For 15 crystals of space group I4mm, the formation energy and volume per atom were calculated with PBE in the unnamed plane-wave code and collected in the table below.

| crystal | formation energy (eV/atom) | volume per atom (Å³) |
|---|---|---|
| Sn4PbTe4Se | -0.3246 | 32.7 |
| Ga4Bi3Sb | 0.0411 | 27.2 |
| In2BSbP2 | 0.4686 | 25.5 |
| Ca4BiPO | -1.5967 | 24.8 |
| HfPtBi | -0.5004 | 22.8 |
| LaAl3Ag | -0.4460 | 21.3 |
| CaIrSi3 | -0.6255 | 17.6 |
| Zr2Hf2Si4SeS3 | -1.1335 | 17.4 |
| Zr3HfSi4S4 | -1.2029 | 17.1 |
| BaTi2PbO6 | -2.7081 | 14.2 |
| HfTiPb2O6 | -2.3900 | 13.9 |
| ZrNbCrN3 | -1.0105 | 10.9 |
| ZrTi3NbN5 | -1.5319 | 10.4 |
| ZrTi3TaN5 | -1.5158 | 10.4 |
| ZrTi3VN5 | -1.5130 | 10.0 |

Of all entries, In2BSbP2 had the highest formation energy, at 0.4686 eV/atom, and BaTi2PbO6 the lowest, at -2.7081 eV/atom. Where the volume per atom was larger, the formation energy was mostly higher too. Ca4BiPO and ZrNbCrN3 did not fit this. The volume per atom of Ca4BiPO was larger (24.8 Å³ against 10.9 Å³), but its formation energy, -1.5967 eV/atom, was lower than the -1.0105 eV/atom of ZrNbCrN3. PBE usually gives volumes slightly larger than measured, and so densities slightly too low. Whether every crystal in this data set can be made was not shown by these calculations. Some are known only on paper.